The values in the table are not measured but calculated: density and band gap for 18 crystals that contain rubidium, obtained with PBE in Quantum ESPRESSO 7.5.

```
crystal                    density (g/cm³)  band gap (eV)
Rb2TeF6 (Fm-3m)                       3.51            4.1
RbMnF3 (cubic perovskite)             4.12            1.6
CsRbCa2Y2Te6 (C2/m)                   4.16            1.4
Rb2SnBr6 (Fm-3m)                      3.84            1.3
CsRb3Br2Cl2 (I4/mmm)                  3.05            4.5
RbRu2BiO6 (P4/mmm)                    7.84            0.0
Rb2ZrCl6 (Fm-3m)                      2.76            3.6
CsRbPdC2 (P3m1)                       4.02            1.7
RbNaH2 (P4/mmm)                       2.12            2.1
RbCuTe (P4/nmm)                       5.06            0.5
Rb2HfCl6 (Fm-3m)                      3.27            4.2
Rb2O (R-3m)                           3.01            0.2
Cs2RbSn3Br9 (P-3m1)                   3.88            0.6
RbKNb2O6 (P4mm)                       4.13            1.7
RbCd3HgAs3 (Pmm2)                     6.24            0.0
RbYV2O6 (P4/mmm)                      5.40            0.0
RbPb2PBr2 (P-6m2)                     5.71            0.3
RbCaYTe3 (Cmcm)                       4.10            1.4
```

Crystals with a larger band gap mostly have a lower density. Check RbKNb2O6 and Rb2O for yourself. RbKNb2O6 has the larger band gap (1.7 eV, against 0.2 eV for Rb2O), yet its density (4.13 g/cm³) is higher than that of Rb2O (3.01 g/cm³). The 3 crystals that contain chlorine have a mean density of 3.03 g/cm³. The others have a mean of 4.48 g/cm³.

Keep in mind that volumes from PBE tend to be slightly larger than measured ones, which makes the densities slightly too low.